## Table of band gaps for crystals that contain caesium

17 crystals that contain caesium with their band gaps, calculated with LDA in FLEUR. Structures were relaxed beforehand with r2SCAN. Mean atomic mass follows from the formula, not from the calculations.

```
crystal             band gap (eV)  mean atomic mass (u)
Cs2NaYCl6 (Fm-3m)             4.9                  59.0
CsCl (rock salt)              4.5                  84.2
CsNaYTlCl6 (F-43m)            4.0                  66.2
CsI (rock salt)               3.5                 129.9
CsPbI3 (Cmcm)                 2.3                 144.2
CsAsCl4 (Cmmm)                1.9                  58.3
CsSbI4 (Cmmm)                 1.3                 127.0
Cs2AgBiBr6 (Fm-3m)            1.1                 106.2
Cs2KInI6 (Fm-3m)              1.1                 118.1
Cs2SnPbBr6 (Fm-3m)            0.9                 107.1
CsNiCl3 (P6_3/mmc)            0.7                  59.6
Cs4HgP2 (R-3m)                0.6                 113.5
CsMnBi (P4/nmm)               0.5                 132.3
Cs2PtI6 (Fm-3m)               0.4                 135.8
CsSnI2Cl (P4/mmm)             0.3                 108.2
CsCd4P3 (P4/mmm)              0.3                  84.4
CsK (CsCl type)               0.0                  86.0
```

The largest band gap belongs to Cs2NaYCl6 at 4.9 eV, the smallest band gap to CsK at 0.0 eV. In this table, mean atomic mass does not follow band gap in any clear way.